### Table of change in volume per atom, distance to the site's neighbours and density of states near the Fermi level for point defects in crystals that contain zirconium

The table covers 14 point defects in crystals that contain zirconium. Their change in volume per atom, distance to the site's neighbours and density of states near the Fermi level were obtained from calculations with PBE in VASP.

```
crystal	crystal structure	defect	change in volume (%)	mean distance to neighbours (Å)	DOS within 0.4 eV of the Fermi level (states/eV per atom)
ZrTaAlC	P-3m1	12.5% Pb	1.128	3.121	0.361
ZrAl3	I4/mmm	12.5% Ta	-1.201	2.879	0.283
ZrTe	WC type	5.56% Ti	-0.592	2.876	0.306
Zr2Ni	I4/mcm	25% Ag	4.143	2.834	1.238
Zr2HfCN2	P3m1	25% P	7.939	2.626	0.287
Zr3Co2Ni2Si5	Pmm2	25% Mn	0.299	2.539	0.392
Zr2Hf3C5	R-3m	6.67% P	2.643	2.499	0.161
Zr4HfN5	R-3m	8.33% Sn	1.959	2.414	0.311
Zr2Hf3N5	R-3m	Sn-doped, cell of 30 atoms	1.953	2.406	0.295
ZrC	rock salt	O-doped, cell of 32 atoms	-0.323	2.397	0.188
Zr7HfN8	C2/m	12.5% C	1.026	2.285	0.305
Zr4CN3	R-3m	6.25% Hf	-0.264	2.264	0.276
ZrHfCN	P3m1	25% W	-2.840	2.234	0.265
ZrNbCN	P4/mmm	12.5% V	-1.908	2.195	0.399
```

In the table, Zr2Hf3C5 with 6.67% P has the lowest density of states near the Fermi level, 0.161 states/eV per atom, and Zr2Ni with 25% Ag the highest, 1.238 states/eV per atom. Density of states near the Fermi level and distance to the site's neighbours show no consistent trend with respect to each other here.